Computed mean nearest-neighbour distance, effective electron mass and band gap of crystals that contain chlorine

We calculated mean nearest-neighbour distance, effective electron mass and band gap for 15 crystals that contain chlorine with optB88-vdW in SIESTA, and the results are collected in the table below.

\begin{tabular}{lrrrr}
\hline
crystal & structure & mean nearest-neighbour distance (Å) & electron mass (mₑ) & band gap (eV) \\
\hline
KCdCl3 & cubic perovskite & 2.83 & 0.231 & 1.77 \\
KPbCl3 & cubic perovskite & 3.07 & 0.272 & 2.16 \\
SrCl2 & fluorite & 3.03 & 0.324 & 5.28 \\
Na4Br3Cl & Pm-3m & 2.95 & 0.336 & 4.51 \\
SnICl & Pnma & 2.95 & 0.339 & 2.26 \\
ZnCd2Cl6 & C2/m & 2.53 & 0.371 & 3.60 \\
LiAg3Cl4 & P-43m & 2.47 & 0.378 & 2.09 \\
PbICl & Pnma & 3.13 & 0.385 & 2.64 \\
Na2SnCl6 & Fm-3m & 2.71 & 0.387 & 1.70 \\
K2BrCl & C2/m & 3.18 & 0.401 & 4.62 \\
LiCl & rock salt & 2.57 & 0.411 & 6.43 \\
PbCl2 & fluorite & 3.05 & 0.490 & 3.37 \\
GeSnPb2Cl8 & P2/m & 2.93 & 0.521 & 2.57 \\
CaCl2 & fluorite & 2.90 & 0.890 & 5.10 \\
ZrSnCl6 & P-31m & 2.54 & 2.018 & 2.36 \\
\hline
\end{tabular}

Knowing the mean nearest-neighbour distance of a crystal here tells you little about its band gap. SrCl2 and PbCl2 have nearly the same mean nearest-neighbour distance (3.03 Å and 3.05 Å), but their values for band gap differ clearly: 5.28 eV against 3.37 eV. For mean nearest-neighbour distance, the range runs from 2.47 Å for LiAg3Cl4 up to 3.18 Å for K2BrCl.